This table brings together 12 crystals of space group Pnnm and their band gaps. The numbers come from revPBE calculations run in FLEUR MaX-R8.1. The crystal structures had been relaxed beforehand with PBEsol. Keep in mind that the mean atomic mass column is taken from the formula, not from the calculations.

```
crystal,mean atomic mass (u),band gap (eV)
FeSb2,100,0.00
CrSb2,99,0.00
CoSb2,101,0.00
CuAuSn2,124,0.00
FeAs2,69,0.29
LiAgS2,45,0.45
RuAs2,84,0.46
RuP2,54,0.49
OsAs2,113,0.69
CdCl2,61,2.90
ZnCl2,45,3.41
CaCl2,37,5.59
```

A larger band gap mostly goes with a lower mean atomic mass in this table, although the trend is not strict. OsAs2 goes against this: its band gap is larger than that of FeAs2 (0.69 eV against 0.29 eV), yet its mean atomic mass is higher (113 u against 69 u). On average, the band gap is 3.97 eV for the 3 crystals that contain chlorine and 0.26 eV for the rest.